The table below covers 7 crystals of space group P-43m that contain fluorine. The density, band gap, volume per atom and net spin moment per atom in it were calculated with PBEsol, using VASP.

| crystal | density (g/cm³) | band gap (eV) | volume per atom (Å³) | net moment per atom (μB) |
|---|---|---|---|---|
| Eu4Cl5F3 | 5.1 | 0.602 | 22.765 | 2.3 |
| Ti4HF7 | 4.2 | 0.468 | 10.735 | 0.7 |
| CrInF4 | 3.3 | 0.000 | 20.304 | 0.5 |
| TiInF4 | 3.0 | 0.000 | 21.916 | 0.2 |
| Ti4H7F | 4.0 | 0.000 | 7.567 | 0.1 |
| Eu4ClF7 | 6.2 | 0.000 | 17.193 | 2.3 |
| InCoF4 | 4.1 | 0.000 | 16.949 | 0.4 |

Among these crystals, Eu4ClF7 has the highest density, 6.2 g/cm³, while TiInF4 has the lowest, 3.0 g/cm³. So net spin moment per atom and density tend to rise together, and a larger net spin moment per atom generally means a higher density. If you compare CrInF4 with Ti4H7F, it goes against the trend. CrInF4 has the larger net spin moment per atom (0.5 μB against 0.1 μB), and still its density (3.3 g/cm³) is lower than that of Ti4H7F (4.0 g/cm³). Take the 3 crystals that contain indium. Their mean density is 3.5 g/cm³. For the remaining crystals it's 4.9 g/cm³.

One thing to keep in mind: PBEsol band gaps usually fall short of measured values.